# Band gap and ionisation energy for a set of sheets that contain selenium

For 6 sheets that contain selenium, the band gap and ionisation energy were calculated with revPBE+D3(BJ) using CP2K 2026.2, and the results are collected in the following table. The crystal structures had been relaxed beforehand with PBE+D3(BJ).

| crystal | form | band gap (eV) | ionisation energy (eV) |
|---|---|---|---|
| BiSb3Te4Se2 | 2 layers | 0.478 | 4.8 |
| BiSbSe3 | 2 layers | 0.511 | 5.3 |
| GaSe | parallel, Se over a hollow | 1.535 | 5.4 |
| GeAsSe | 3 layers | 1.577 | 5.4 |
| In6Te2Se3S | single layer | 1.625 | 5.7 |
| GeSnSe4 | single layer | 0.288 | 5.8 |

In6Te2Se3S has the largest band gap in the table, 1.625 eV, and GeSnSe4 the smallest band gap, 0.288 eV. No clear relation between band gap and ionisation energy appears in this table.